### Calculated formation energy, lattice parameter a and density of states near the Fermi level for crystals of space group Fmmm that contain tungsten

Below are formation energy, lattice parameter a and density of states near the Fermi level of 6 crystals of space group Fmmm that contain tungsten. None of the values is measured. They were computed in Quantum ESPRESSO 7.5 with PBEsol. The mean atomic mass column needs no calculation. The formula alone fixes it.

```
crystal  formation energy (eV/atom)  mean atomic mass (u)  a (Å)  DOS within 0.2 eV of the Fermi level (states/eV per atom)
ReW2                          0.091                184.63  3.129                                                       0.76
Ta6W                         −0.010                181.36  3.248                                                       1.16
Nb2W                         −0.030                123.22  3.210                                                       0.89
Ta2W3                        −0.045                182.68  3.177                                                       0.56
TaW4                         −0.052                183.26  3.170                                                       0.39
HfCoW                        −0.158                140.42  4.909                                                       0.79
```

The largest lattice parameter a belongs to HfCoW, at 4.909 Å. The smallest belongs to ReW2, at 3.129 Å. The trend is negative. A higher mean atomic mass usually comes with a smaller lattice parameter a. Ta6W and Nb2W form an exception. Ta6W has a higher mean atomic mass (181.36 u against 123.22 u). Its lattice parameter a is larger all the same (3.248 Å against 3.210 Å).